**Bulk modulus, elastic constant C11 and longitudinal speed of sound of crystals that contain barium, a worked exercise**

We begin with a table of 6 crystals that contain barium, giving the bulk modulus, elastic constant C11 and longitudinal speed of sound of each as calculated with SevenNet-0 in the program SevenNet.

```
crystal              bulk modulus (GPa)  C11 (GPa)  longitudinal speed of sound (km/s)
Ba2Sn3PbO9 (P4/mmm)              139.94     250.84                                5.71
BaCaHf2O6 (Fm-3m)                165.64     326.42                                6.36
Ba2ZrTaO6 (Fm-3m)                151.08     282.13                                5.86
BaSrTiNbO6 (F-43m)               157.67     270.92                                6.79
Ba2TaAlO6 (P4/mmm)               148.98     285.33                                6.18
BaSbO3 (R-3)                     128.12     191.97                                5.47
```

No crystal in the table exceeds the longitudinal speed of sound of BaSrTiNbO6, which is 6.79 km/s, and none falls below that of BaSbO3, which is 5.47 km/s. As a general tendency, where the bulk modulus is higher, the longitudinal speed of sound is higher too. Compare BaCaHf2O6 with BaSrTiNbO6. The bulk modulus of BaCaHf2O6 is higher (165.64 GPa against 157.67 GPa), while its longitudinal speed of sound is lower (6.36 km/s against 6.79 km/s).